# Calculated maximum gap near the Fermi level, change in volume per atom and distance to the site's neighbours for sodium-doped crystals

The table below lists the maximum gap near the Fermi level, change in volume per atom and distance to the site's neighbours of 7 sodium-doped crystals, all calculated with LDA in VASP.

| crystal | crystal structure | defect | max. gap near the Fermi level (eV) | change in volume (%) | mean distance to neighbours (Å) |
|---|---|---|---|---|---|
| BaTiO3 | Amm2 | Na-doped, +1% biaxial strain in the (001) plane, cell of 30 atoms | 1.87 | -1.01 | 2.8175 |
| Mg6ZnCdSe8 | Cmmm | Na-doped, cell of 32 atoms | 0.77 | 0.73 | 2.8114 |
| KLaTi2O6 | P4/mmm | Na-doped, cell of 40 atoms | 1.85 | -0.49 | 2.7819 |
| AgAuF4 | I4/mcm | Na-doped, cell of 24 atoms | 0.87 | -1.09 | 2.3775 |
| CaMg3O8 | R-3 | Na-doped, cell of 48 atoms | 3.34 | 0.78 | 2.2097 |
| MgO | rock salt | Na-doped, cell of 32 atoms | 5.04 | 1.45 | 2.1886 |
| LiAlO2 | R-3m | Na-doped, cell of 64 atoms | 6.65 | 1.48 | 2.1442 |

On the whole, crystals with a larger maximum gap near the Fermi level tend to have a smaller distance to the site's neighbours, although the trend is not without exceptions. Na-doped BaTiO3 and Na-doped AgAuF4 run against this tendency. Although the maximum gap near the Fermi level of Na-doped BaTiO3 is larger, 1.87 eV as against 0.87 eV, its distance to the site's neighbours (2.8175 Å) is larger than that of Na-doped AgAuF4 (2.3775 Å).